## The band gap and volume per atom of crystals of space group I4_1/amd that contain oxygen from calculation

Using VASP 6.6.1 and PBE, we determined the band gap and volume per atom of 6 crystals of space group I4_1/amd that contain oxygen. The table summarizes these results.

```
crystal	band gap (eV)	volume per atom (Å³)
La2O	0.0	24.36
Pb2O	0.0	22.69
CaC4O4	3.8	13.95
SiO2	5.8	8.82
ZrO2	3.9	14.57
PbO2	0.0	16.83
```

A larger volume per atom was, as a rule, accompanied by a smaller band gap. The comparison of ZrO2 with CaC4O4 ran counter to this: a volume per atom of 14.57 Å³ against 13.95 Å³ came with a band gap of 3.9 eV against 3.8 eV, so the band gap of ZrO2 was larger.

Calculations with PBE generally overestimate volumes slightly, which leads to slightly low densities.